Results for crystals of space group Imm2: band gaps

We calculated band gaps for 12 crystals of space group Imm2 with LDA in VASP, and the results are collected in the table below. Structural relaxation was done separately and earlier, with r2SCAN. The mean atomic mass column is worked out from the formula and is not an output of the calculations.

```
crystal     band gap (eV)  mean atomic mass (u)
LaScAl2O6            3.57                  33.4
SiGeSn2O8            1.73                  38.8
GaInCu2O4            0.55                  47.0
Al5Sb2As3            0.68                  60.3
Al5Sb3As2            0.84                  65.0
SiGe5                0.27                  65.2
Al2InSbAs2           0.32                  73.4
Cd3SeS2              0.59                  80.1
Ga5Sb2As3            0.00                  81.7
GeSn                 0.00                  95.7
In5Sb2As3            0.00                 104.2
GaIn2Sb3             0.00                 110.8
```

Sorting by mean atomic mass mostly sorts by band gap in reverse: crystals with a higher mean atomic mass generally show a smaller band gap. Al5Sb3As2 and GaInCu2O4 are a case where it does not hold. Al5Sb3As2 has 65.0 u for mean atomic mass and GaInCu2O4 has 47.0 u, yet the band gap of Al5Sb3As2 is larger, at 0.84 eV against 0.55 eV. Likewise, Cd3SeS2 has a higher mean atomic mass than SiGe5 (80.1 u against 65.2 u), but a band gap that is larger (0.59 eV against 0.27 eV). If we split the table, the 3 crystals that contain oxygen come to 1.95 eV on average for band gap, and the remaining ones to 0.30 eV. As a rule, band gaps calculated with LDA are smaller than the measured ones.